# Density of states near the Fermi level and Fermi velocity for a set of crystals that contain zirconium

Calculated with PBEsol in FLEUR, the density of states near the Fermi level and Fermi velocity of 14 crystals that contain zirconium are summarized in the following table. Each structure had been relaxed with PBE before the present calculations. From the formula alone, the mean atomic mass is fixed, so it is not a computed result.

```
crystal   structure  DOS within 0.2 eV of the Fermi level (states/eV per atom)  mean atomic mass (u)  mean Fermi velocity (×10⁵ m/s)
ZrTiSiGe       Pmmm                                                       0.55                    60                           3.702
ZrVN2        P4/mmm                                                       0.76                    43                           3.696
Zr2CuOs      P4/mmm                                                       0.81                   109                           3.275
ZrC       rock salt                                                       0.16                    52                           5.601
ZrSiGe2        Amm2                                                       0.45                    66                           4.418
CaZrBi2        R-3m                                                       0.28                   137                           5.475
ZrRh      CsCl type                                                       0.96                    97                           5.422
CaZrP2         R-3m                                                       0.16                    48                           5.780
ZrTiGe2        Cmmm                                                       0.49                    71                           3.374
LuZrNbAl       Pmm2                                                       1.34                    97                           2.531
ZrVN2         P-6m2                                                       0.51                    43                           2.999
CaZrSb2        R-3m                                                       0.25                    94                           5.863
Zr2TeN       P4/mmm                                                       0.76                    81                           5.770
CaZrAs2        R-3m                                                       0.17                    70                           5.904
```

Across the table, density of states near the Fermi level and Fermi velocity broadly move in opposite directions. One departure from this trend involves ZrRh and ZrVN2 (P-6m2): although the density of states near the Fermi level of ZrRh is higher (0.96 states/eV per atom versus 0.51 states/eV per atom), its Fermi velocity, 5.422 ×10⁵ m/s, is higher than that of ZrVN2 (P-6m2), 2.999 ×10⁵ m/s.

No consistent direction is found for the Fermi velocity when one element is replaced by heavier ones of its group: CaZrP2 5.780 ×10⁵ m/s, CaZrAs2 5.904 ×10⁵ m/s, CaZrSb2 5.863 ×10⁵ m/s, CaZrBi2 5.475 ×10⁵ m/s. A mean Fermi velocity of 5.755 ×10⁵ m/s is found for the 4 crystals that contain calcium, and one of 4.079 ×10⁵ m/s for all others.